Here are the maximum gap near the Fermi level, maximum shift of a host atom, defect formation energy and outward shift of the neighbours for 14 nitrogen vacancies. All values were calculated with PBEsol, using Quantum ESPRESSO.

```
crystal      crystal structure                                                                               defect  max. gap near the Fermi level (eV)  max. shift of a host atom (Å)  defect formation energy (eV)  mean outward shift of neighbours (Å)
ScN                zinc blende                                                          N vacancy, cell of 31 atoms                                 1.0                           0.07                           4.2                                 0.066
ZrSi5N8                    I-4                                           N vacancy (next to 3 Si), cell of 27 atoms                                 1.2                           0.20                           4.9                                -0.008
Si5GeN8                     Pm                                            N vacancy (site 2 of 8), cell of 27 atoms                                 1.6                           0.22                           5.3                                -0.089
Sc3InN4                   R-3m                                  N vacancy (next to 3 In and 3 Sc), cell of 31 atoms                                 0.4                           0.09                           2.1                                 0.034
Sc4InN5                   R-3m                                            N vacancy (site 3 of 3), cell of 29 atoms                                 0.8                           0.10                           3.7                                 0.094
Sc3AlN4                   Pmmm  N vacancy (site 3 of 3), +0.75% biaxial strain in the (100) plane, cell of 31 atoms                                 0.4                           0.07                           4.0                                 0.061
AlGa2N3                   Imm2                                  N vacancy (next to 2 Al and 2 Ga), cell of 29 atoms                                 2.4                           0.10                           4.7                                -0.045
ZnGeN2                    R-3m                                                          N vacancy, cell of 27 atoms                                 0.7                           0.22                           2.1                                -0.064
YScAl2In2N6               P3m1                                            N vacancy (site 2 of 6), cell of 35 atoms                                 0.9                           0.19                           2.7                                 0.076
Y2Sc3AlN6                   Cm                                   N vacancy (next to 1 Sc and 4 Y), cell of 35 atoms                                 0.4                           0.15                           3.1                                 0.054
MgSiN2                   I-42d                                                          N vacancy, cell of 31 atoms                                 1.9                           0.14                           5.4                                 0.030
Al2In2PN3                   Pm   N vacancy (site 1 of 3), −2.4% biaxial strain in the (001) plane, cell of 31 atoms                                 0.7                           2.91                          -1.1                                 0.292
Ca2BrN                    R-3m               N vacancy, +2.25% biaxial strain in the (0001) plane, cell of 27 atoms                                 0.9                           0.18                           3.6                                 0.173
YSc2Al3N6                 C2/m                                            N vacancy (site 2 of 2), cell of 35 atoms                                 0.5                           0.15                           3.7                                 0.059
```

There is a general tendency for the maximum gap near the Fermi level and the defect formation energy to rise together, though not in every case. This does not hold for the N vacancy in YScAl2In2N6 and the N vacancy in Sc3AlN4. Although the N vacancy in YScAl2In2N6 has a larger maximum gap near the Fermi level, 0.9 eV against 0.4 eV, its defect formation energy of 2.7 eV is lower than the 4.0 eV of the N vacancy in Sc3AlN4.

The same happens with the N vacancy in Al2In2PN3 and the N vacancy in Y2Sc3AlN6. Although the N vacancy in Al2In2PN3 has a larger maximum gap near the Fermi level than the N vacancy in Y2Sc3AlN6 (0.7 eV versus 0.4 eV), it has a defect formation energy of -1.1 eV, which is lower than the 3.1 eV found for the N vacancy in Y2Sc3AlN6. For the 3 crystals that contain silicon, the average maximum gap near the Fermi level is 1.6 eV. For all the others it is 0.8 eV.